Calculations with PBE0@PBE in GPAW were carried out for 13 films that contain barium, and the resulting band gap and ionisation energy are collected below. Relaxation of the structures had been carried out beforehand with PBEsol.

| crystal | crystal structure | film | band gap (eV) | ionisation energy (eV) |
|---|---|---|---|---|
| BaHCl(100) | – | 9 Å, Ba at the surface | 5.356 | 5.97 |
| Ba2AgSb(110) | Heusler | 11.6 Å | 1.010 | 3.18 |
| BaSeO3(010) | P2_1/m | 8.5 Å | 5.804 | 7.36 |
| Ba2HfO4(001) | I4/mmm | 20.0 Å | 4.777 | 5.32 |
| BaHfS3(11-20) | P3m1 | 6.7 Å | 3.710 | 6.41 |
| BaCSNCl(010) | P2_1/m | 9.1 Å | 5.939 | 6.75 |
| BaAg2S2(11-20) | P-3m1 | 8.6 Å | 2.865 | 5.14 |
| BaCaH2Cl2(100) | – | 9 Å, Ca at the surface | 5.910 | 7.07 |
| BaSeS3(001) | P2_1/m | 6.8 Å | 2.966 | 5.96 |
| Ba3GaN3(0001) | P6_3/m | 11.4 Å | 2.206 | 3.88 |
| Ba2LaSbO6(010) | C2/m | 9.1 Å | 4.314 | 6.69 |
| BaHfTe3(100) | Pnma | 8.0 Å | 2.359 | 6.17 |
| Ba2HF3(11-20) | R3m | 4.4 Å | 5.029 | 5.47 |

The largest band gap in the table is found for BaCSNCl(010) (5.939 eV), the smallest for Ba2AgSb(110) (1.010 eV). A higher ionisation energy mostly goes with a larger band gap. An exception is seen for BaHfTe3(100) and Ba2HfO4(001): BaHfTe3(100) has the higher ionisation energy of the two (6.17 eV against 5.32 eV), yet its band gap is smaller (2.359 eV against 4.777 eV).